## Computed volume per atom, formation energy and density of crystals of space group C2/m that contain silicon

The volume per atom, formation energy and density of 15 crystals of space group C2/m that contain silicon were determined by MACE-MPA-0 calculations in MACE and are presented below.

```
crystal	volume per atom (Å³)	formation energy (eV/atom)	density (g/cm³)
Si2Ge	21.293	0.0155	3.3
Si3Sn	23.691	0.0911	3.6
Si3CO8	8.123	-1.8608	3.8
MgZnSiO4	10.987	-2.4711	3.9
La2Si2O7	14.964	-3.3619	4.5
Mg4HfSiO8	11.029	-2.9496	4.6
CoNi3Si8	13.276	-0.4051	4.8
Co3Ni2Si10	13.103	-0.4599	4.9
Co2NiSi6	13.075	-0.4664	4.9
Ti2SiGe	15.347	-0.4926	5.3
CaZrCo4Si4	14.203	-0.6978	5.6
Lu2Si2O7	12.731	-3.4555	6.1
CrWSi4	12.862	-0.3127	7.5
HfTaSi4	15.354	-0.4617	8.5
Pt5Si3Ge2	16.475	-0.3843	12.1
```

- The highest density in the table, 12.1 g/cm³, belongs to Pt5Si3Ge2, and the lowest, 3.3 g/cm³, to Si2Ge.
- The present results reveal no clear association between density and volume per atom.
- Density is obtained as the ratio of mean atomic mass to volume per atom. When these are expressed in u and Å³, respectively, the ratio is multiplied by 1.6605 to yield g/cm³.

It should be borne in mind that such calculations do not indicate whether every crystal listed can be made. Some are known only on paper.